Table of Young's modulus, Poisson's ratio and formation energy for crystals that contain aluminium

Listed below are 9 crystals that contain aluminium together with their Young's modulus, Poisson's ratio and formation energy. All values were calculated with PW91 using SIESTA.

```
crystal	structure	Young's modulus (GPa)	Poisson's ratio	formation energy (eV/atom)
LuZnAlPd	F-43m	77.2	0.3806	-0.650
AlGaAg2Te4	I-4	43.9	0.3404	-0.295
AlIn3BiAs3	Amm2	56.7	0.2930	-0.182
AlInO3	R3m	221.8	0.2910	-2.289
AlInBi2	Amm2	55.1	0.2850	0.091
AlInO3	R-3c	242.7	0.2782	-2.269
YAlIn2N4	Cmmm	227.8	0.2701	-0.714
Al3P2N	I-4m2	140.9	0.2652	-0.747
ScAlO3	R3c	256.1	0.2623	-3.334
```

A tendency can be seen for the Poisson's ratio to be lower in crystals whose Young's modulus is higher. LuZnAlPd and AlInBi2 go against this. Although the Young's modulus of LuZnAlPd (77.2 GPa) is higher than that of AlInBi2 (55.1 GPa), a higher Poisson's ratio is obtained for LuZnAlPd: 0.3806 against 0.2850. For AlInO3 (R-3c) and Al3P2N, too, the tendency does not hold. The Young's modulus of AlInO3 (R-3c) is higher (242.7 GPa against 140.9 GPa), but a Poisson's ratio of 0.2782 is calculated for AlInO3 (R-3c), which is higher than the 0.2652 obtained for Al3P2N.